The band gaps of crystals of space group P3m1

This table collects calculated values of band gaps for 9 crystals of space group P3m1. The calculations used PBE as implemented in GPAW 26.7.0. Unlike the other columns, the mean atomic mass requires no calculation beyond the formula.

```
crystal,mean atomic mass (u),band gap (eV)
Si4SnPbC4,49,0.0
TiMoN,53,0.0
Al2NiCu,44,0.0
AuSbSe2,119,0.0
Ge3TeSeS,76,0.4
ZnHgSnTe3,128,0.5
Zn6Hg2SeS7,69,0.8
Zn2BeSeS2,47,1.9
HfSn3O8,55,2.0
```

Sorting the crystals by band gap leaves their mean atomic masses without a recognizable pattern.